**Calculated density, bulk modulus and Poisson's ratio of crystals of two elements**

For 9 crystals of two elements, the density, bulk modulus and Poisson's ratio come from calculations with PW91 in SIESTA. The table collects them.

```
crystal             density (g/cm³)  bulk modulus (GPa)  Poisson's ratio
Li3Bi (Fm-3m)                   5.0                  29           0.1818
Li2In (Cmcm)                    3.8                  29           0.2284
LaP (rock salt)                 5.1                  72           0.2407
LaN (rock salt)                 6.7                 123           0.2561
InP (wurtzite)                  4.5                  61           0.2811
YIn3 (Cu3Au type)               7.1                  54           0.3099
PdIr (P4/mmm)                  16.8                 256           0.3183
ScIn3 (Cu3Au type)              6.9                  56           0.3336
TiAu (CsCl type)               11.6                 133           0.4175
```

- Of all crystals in the table, TiAu has the highest Poisson's ratio and Li3Bi the lowest.
- As a tendency, the density is higher in crystals whose Poisson's ratio is higher.
- An exception to the trend: InP has a higher Poisson's ratio than LaP (0.2811 against 0.2407), but a lower density (4.5 g/cm³ against 5.1 g/cm³).